What follows are the calculated band gap, effective electron mass, lattice parameter a and density of 7 crystals of space group P-43m. The method was r2SCAN+D3(BJ)-ATM, and the program was the unnamed code.

\begin{tabular}{lrrrr}
\hline
crystal & band gap (eV) & electron mass (mₑ) & a (Å) & density (g/cm³) \\
\hline
In4SbP3 & 0.4 & 0.04 & 6.0462 & 5.1 \\
MgCd3Se4 & 1.6 & 0.14 & 6.0602 & 5.1 \\
AlIn3P4 & 1.8 & 0.15 & 5.7732 & 4.3 \\
Mg3CdSe4 & 2.7 & 0.20 & 5.9665 & 3.9 \\
Zn3BeS4 & 3.5 & 0.26 & 5.2407 & 3.8 \\
NbCu3Se4 & 1.5 & 1.05 & 5.6182 & 5.6 \\
NbCu3S4 & 1.8 & 1.20 & 5.4452 & 4.2 \\
\hline
\end{tabular}

Crystals with a larger lattice parameter a tend to have a smaller effective electron mass. The tendency does not hold for MgCd3Se4 and In4SbP3. Of the two, MgCd3Se4 has the larger lattice parameter a, at 6.0602 Å compared with 6.0462 Å. But its effective electron mass of 0.14 mₑ is larger than the 0.04 mₑ of In4SbP3.